A table of crystals of space group Pm that contain phosphorus with their band gaps

We calculated the band gaps for 11 crystals of space group Pm that contain phosphorus with PBE+D3 in GPAW. The results are given in the table. The structures used here had first been relaxed with a different method, PBE. The mean atomic mass in the table was not a result of the calculations but followed directly from the formula. It should be kept in mind that calculations like these do not show whether all of these crystals can be made. Some exist only on paper.

\begin{tabular}{lrr}
\hline
crystal & mean atomic mass (u) & band gap (eV) \\
\hline
GaIn5SbAs4P & 91 & 0.000 \\
GaIn5As4P2 & 84 & 0.000 \\
Ga3InSb2P2 & 79 & 0.000 \\
AlIn3As2P2 & 73 & 0.446 \\
AlGaIn2As2P2 & 67 & 0.473 \\
AlInAsP & 62 & 0.892 \\
AlGa2InAs2P2 & 62 & 0.607 \\
InB3Sb2P2 & 57 & 0.000 \\
Ga3InP4 & 56 & 0.938 \\
AlGa2InP4 & 51 & 1.107 \\
Al2AsP & 40 & 1.333 \\
\hline
\end{tabular}

When the crystals were compared by mean atomic mass and by band gap, a higher mean atomic mass was mostly matched by a smaller band gap. For AlGaIn2As2P2 compared with InB3Sb2P2, the tendency was reversed. The mean atomic mass was 67 u against 57 u, while the band gap was 0.473 eV against 0.000 eV, so AlGaIn2As2P2 had the higher mean atomic mass and still the larger band gap. Averaged over the 3 crystals that contain antimony, the band gap was 0.000 eV. The remaining crystals averaged 0.725 eV.